This table collects the band gaps of 10 crystals that contain lead. The values come from HSE06@PBE calculations carried out in GPAW. The crystal structures were relaxed beforehand with PBE. Mean atomic masses are taken from the formulas, not from the calculations.

| crystal | band gap (eV) | mean atomic mass (u) |
|---|---|---|
| Pb2SeS (P4mm) | 0.80 | 131.4 |
| Zn3PbTe2Se2 (Pm) | 1.44 | 102.1 |
| Zn3Pb5SeS7 (P3m1) | 1.31 | 96.0 |
| CdPb2Cl6 (I4/mmm) | 3.28 | 82.2 |
| WMoPb4O10 (Cm) | 4.24 | 79.3 |
| HfPb3F10 (Pmmm) | 4.60 | 70.7 |
| YGaPbO4 (I4mm) | 2.44 | 61.4 |
| CaSn2PbO6 (Amm2) | 2.64 | 58.1 |
| Sr2MgNb2PbO9 (P-3m1) | 4.79 | 49.1 |
| Ca2PbF6 (P-3m1) | 6.10 | 44.6 |

The band gap and the mean atomic mass broadly move in opposite directions across the table. An exception is CdPb2Cl6. With a larger band gap than YGaPbO4 (3.28 eV and 2.44 eV), it has the higher mean atomic mass (82.2 u and 61.4 u). The 3 crystals that contain selenium have a mean band gap of 1.18 eV, against 4.01 eV for the others. The largest band gap in the table belongs to Ca2PbF6 (6.10 eV), the smallest to Pb2SeS (0.80 eV).